Here we look at 13 crystals that contain iridium. The table shows their densities of states near the Fermi level. We calculated these values with AM05, using VASP. The crystal structures were relaxed before these calculations. This was done with another method, PBEsol. The average atomic mass is given for reference. It follows from the formula of each crystal.

```
crystal      structure  mean atomic mass (u)  DOS within 0.2 eV of the Fermi level (states/eV per atom)
Al4CoIr           Cmmm                  59.8                                                      0.429
Cu6PtIr3         P-6m2                 115.3                                                      0.940
Co2Pd2IrSi5       P4mm                  66.3                                                      0.586
IrO2          I4_1/amd                  74.7                                                      0.597
Sc4Ga2PtIr        R-3m                  88.3                                                      0.491
CaMnIrP2         I-4m2                  69.8                                                      0.461
IrRu3             Pmm2                 123.9                                                      0.789
NiIrRu2           Pmm2                 113.3                                                      1.201
Nb3Ir            Pm-3n                 117.7                                                      0.642
IrMo3             Pmm2                 120.0                                                      1.032
Ni3Ir             Pmm2                  92.1                                                      1.744
CoIrW             Imma                 145.0                                                      1.280
TaCoIr            Imma                 144.0                                                      1.282
```

The density of states near the Fermi level is highest for Ni3Ir. Its value is 1.744 states/eV per atom. The density of states near the Fermi level is lowest for Al4CoIr. Its value is 0.429 states/eV per atom. There is a tendency in the table. Crystals with a higher mean atomic mass generally show a higher density of states near the Fermi level. It holds for most crystals, but not necessarily for all. Not every crystal follows this trend. Compare IrRu3 with Ni3Ir. IrRu3 has the higher mean atomic mass of the two, 123.9 u against 92.1 u. Yet its density of states near the Fermi level is lower, 0.789 states/eV per atom against 1.744 states/eV per atom.